### Point defects in crystals that contain sulfur and their calculated distance to the site's neighbours, maximum gap near the Fermi level and change in volume per atom

Listed below are 13 point defects in crystals that contain sulfur together with their distance to the site's neighbours, maximum gap near the Fermi level and change in volume per atom. These quantities were computed at the rev-vdW-DF2 level, and VASP 6.6.1 was used for all calculations.

| crystal | crystal structure | defect | mean distance to neighbours (Å) | max. gap near the Fermi level (eV) | change in volume (%) |
|---|---|---|---|---|---|
| Sb2Te2S | R3m | 12.5% Bi, +1.2% biaxial strain in the (0001) plane | 3.1697 | 0.3 | −0.10 |
| Bi2S3 | R-3m | 8.33% Sb | 3.0221 | 0.3 | 1.20 |
| PtS2 | CdI2 type | I-doped, cell of 27 atoms | 2.7303 | 0.3 | 5.50 |
| Ge2TeS | R3m | 25% N | 1.9561 | 0.3 | −1.70 |
| Sn2SeS3 | P3m1 | Br-doped, cell of 24 atoms | 2.8882 | 0.4 | 2.21 |
| Mo2SeS3 | P-6m2 | Sb-doped, cell of 36 atoms | 2.8024 | 0.5 | 0.84 |
| Mo4Se5S3 | P3m1 | 6.67% P | 2.4348 | 0.5 | −1.34 |
| Ge4Se3S | Pm | 12.5% Ga | 2.5409 | 0.6 | −1.16 |
| ZnSnS2 | R-3m | As-doped, cell of 32 atoms | 2.3702 | 0.7 | −3.16 |
| WMoS4 | P-6m2 | P-doped, −1% biaxial strain in the (0001) plane, cell of 24 atoms | 2.4079 | 0.7 | −1.77 |
| W3MoSe4S4 | Pm | Cl-doped, cell of 24 atoms | 2.5188 | 0.7 | −0.41 |
| WMo3S8 | Pmm2 | Se-doped, cell of 24 atoms | 2.5320 | 0.8 | 1.04 |
| HgS | P3_221 | 8.33% Cd | 2.5099 | 1.0 | −1.10 |

A larger change in volume per atom is generally accompanied by a larger distance to the site's neighbours, although the trend is not strict. Contrary to this tendency, I-doped PtS2 has a larger change in volume per atom than Sb2Te2S with 12.5% Bi (5.50 % against −0.10 %), while its distance to the site's neighbours is smaller (2.7303 Å against 3.1697 Å).

Another deviation is observed for Cl-doped W3MoSe4S4, whose change in volume per atom is larger than that of Ge4Se3S with 12.5% Ga (−0.41 % versus −1.16 %). Nevertheless, the distance to the site's neighbours obtained for Cl-doped W3MoSe4S4, 2.5188 Å, is smaller than the 2.5409 Å found for Ge4Se3S with 12.5% Ga. The distance to the site's neighbours ranges from 1.9561 Å for Ge2TeS with 25% N to 3.1697 Å for Sb2Te2S with 12.5% Bi.